This section reports calculated substitution energy, distance to the site's neighbours and change in volume per atom for 19 point defects in crystals that contain indium. All values come from PBE calculations carried out in VASP.

| crystal | crystal structure | defect | substitution energy (eV) | mean distance to neighbours (Å) | change in volume (%) |
|---|---|---|---|---|---|
| GaInN2 | P3m1 | B-doped, cell of 36 atoms | 1.35 | 1.707 | −2.9 |
| InCu3O2 | R-3m | Mg-doped, cell of 24 atoms | −1.32 | 1.922 | 1.0 |
| GaIn3O6 | R3 | Al-doped, cell of 40 atoms | −2.73 | 1.983 | −0.9 |
| Na3InO2 | Pmmm | Cd-doped, cell of 24 atoms | 0.13 | 2.024 | 0.3 |
| InAlN2 | Cm | Zn-doped, cell of 36 atoms | 4.00 | 2.075 | 0.9 |
| AlGa2InO6 | R3 | Mg-doped, cell of 40 atoms | 2.81 | 2.098 | 1.6 |
| GaInO3 | R32 | Mo-doped, cell of 40 atoms | 0.67 | 2.123 | −0.4 |
| GaInCu2O4 | P-3m1 | Zn-doped, cell of 32 atoms | 1.38 | 2.174 | 0.9 |
| Y2ScInN4 | I-4m2 | Ge-doped, cell of 32 atoms | 0.86 | 2.365 | 0.0 |
| Sc2GaIn3N6 | P4mm | Y-doped, cell of 48 atoms | 0.31 | 2.385 | 1.2 |
| InP | zinc blende | Ga-doped, cell of 32 atoms | −0.25 | 2.424 | −1.4 |
| In2FeS4 | spinel | Au-doped, cell of 28 atoms | 0.53 | 2.488 | 1.6 |
| Sc2InN3 | P-3m1 | Si-doped, cell of 24 atoms | 5.34 | 2.502 | 6.7 |
| InTlCu2Se4 | I-4 | Zn-doped, cell of 32 atoms | −0.60 | 2.506 | 1.5 |
| GaInSbAs | R3m | Ti-doped, cell of 28 atoms | 0.47 | 2.594 | −1.0 |
| AlGa2InAs4 | R3m | Sb-doped, cell of 32 atoms | 0.49 | 2.635 | 1.6 |
| AlGa4InSb6 | P3m1 | Si-doped, cell of 36 atoms | 1.10 | 2.684 | 0.2 |
| In3AsPN | P3m1 | S-doped, cell of 24 atoms | −2.59 | 2.738 | 4.7 |
| Li4La2InTl | R-3m | Zn-doped, cell of 32 atoms | 1.13 | 3.062 | −0.5 |

No clear relationship between the substitution energy and the change in volume per atom emerges from this table. Splitting the table, the 4 entries that contain aluminium average 2.10 eV in substitution energy, compared with 0.31 eV for the others. The defects considered carry no charge. Their energies assume that atoms are exchanged with the pure elements.